This table gathers calculated effective electron mass and band gap for 7 crystals of space group Pnma. The calculations were done in GPAW 26.7.0 with LDA. The geometries were not relaxed in this step, but earlier with rev-vdW-DF2. Unlike the other columns, the mean atomic mass is not calculated here but taken from the formula.

```
crystal  mean atomic mass (u)  electron mass (mₑ)  band gap (eV)
P2S3                     31.6                 0.3          0.635
BePbF4                   48.7                 0.8          4.933
BeGeF4                   26.3                 1.0          5.109
SnCl2                    63.2                 0.8          2.922
GeF2                     36.9                 1.0          3.976
MgGeO2                   32.2                 0.6          1.197
PbBr2                   122.3                 0.4          2.247
```

The largest band gap belongs to BeGeF4 (5.109 eV). The smallest band gap belongs to P2S3 (0.635 eV). As a rule of thumb for this table, the band gap is larger in crystals whose effective electron mass is larger. The tendency does not hold everywhere. Compare GeF2 and BePbF4: the effective electron mass is 1.0 mₑ for GeF2 and 0.8 mₑ for BePbF4, while the band gap is 3.976 eV for GeF2 and 4.933 eV for BePbF4, so the band gap of GeF2 is smaller. Taking only the 3 crystals that contain fluorine, we get a mean band gap of 4.673 eV. The other crystals give 1.750 eV.

One should expect the band gaps obtained with LDA to fall below the measured values in most cases.